# A table of density and mean nearest-neighbour distance for crystals of space group P4/mmm that contain fluorine

This table lists the density and mean nearest-neighbour distance of 6 crystals of space group P4/mmm that contain fluorine. All values were calculated with LDA in ABINIT.

| crystal | density (g/cm³) | mean nearest-neighbour distance (Å) |
|---|---|---|
| BaPbF4 | 6.68 | 2.55 |
| CsBr2F | 4.33 | 2.50 |
| NaBr2F | 3.85 | 2.39 |
| SrCaF4 | 4.08 | 2.35 |
| LiBr2F | 3.83 | 2.35 |
| TiOF2 | 3.14 | 1.87 |

Now compare mean nearest-neighbour distance and density. Crystals with a larger mean nearest-neighbour distance mostly have a higher density as well. This is a tendency, not a strict rule. Here is a case that breaks the rule. NaBr2F has a mean nearest-neighbour distance of 2.39 Å, SrCaF4 one of 2.35 Å. So the mean nearest-neighbour distance is larger for NaBr2F. Its density is 3.85 g/cm³, though, and that is lower than 4.08 g/cm³ for SrCaF4. Which crystal has the largest mean nearest-neighbour distance? It is BaPbF4, at 2.55 Å. The smallest belongs to TiOF2, at 1.87 Å.